The entries of the following table give the band gaps of 11 crystals of three elements, as computed with PBE in GPAW 26.7.0. The crystal structures were not relaxed with the method used for the properties but, in a preceding step, with r2SCAN. The mean atomic mass listed in the table is obtained from the formula, not from the calculations.

```
crystal                    mean atomic mass (u)  band gap (eV)
Cu2AuSb (F-43m)                           111.5          0.000
HfWC2 (R-3m)                               96.6          0.000
Bi5Sb3S12 (Pm)                             89.7          1.265
ZrHf5N6 (C2/m)                             89.0          0.000
HfSn2N4 (P2_1/m)                           67.4          0.919
Si3Ge4Sn (Pmm2)                            61.7          0.269
SrTiO3 (cubic perovskite)                  36.7          1.897
Na2PdC2 (P-3m1)                            35.3          0.846
Sc5AlN6 (P2/m)                             28.0          0.182
SiGeO4 (Imm2)                              27.5          4.382
Al2SiO5 (Cmcm)                             20.3          5.832
```

The 3 crystals that contain oxygen have a mean band gap of 4.037 eV, while the mean for the remaining crystals is 0.435 eV. The band gap and the mean atomic mass broadly move in opposite directions. Where the band gap is larger, the mean atomic mass is usually lower. The trend does not hold for every pair. For Bi5Sb3S12 the band gap is 1.265 eV, larger than the 0.182 eV of Sc5AlN6, but the mean atomic mass of Bi5Sb3S12 is 89.7 u, which is higher than the 28.0 u found for Sc5AlN6.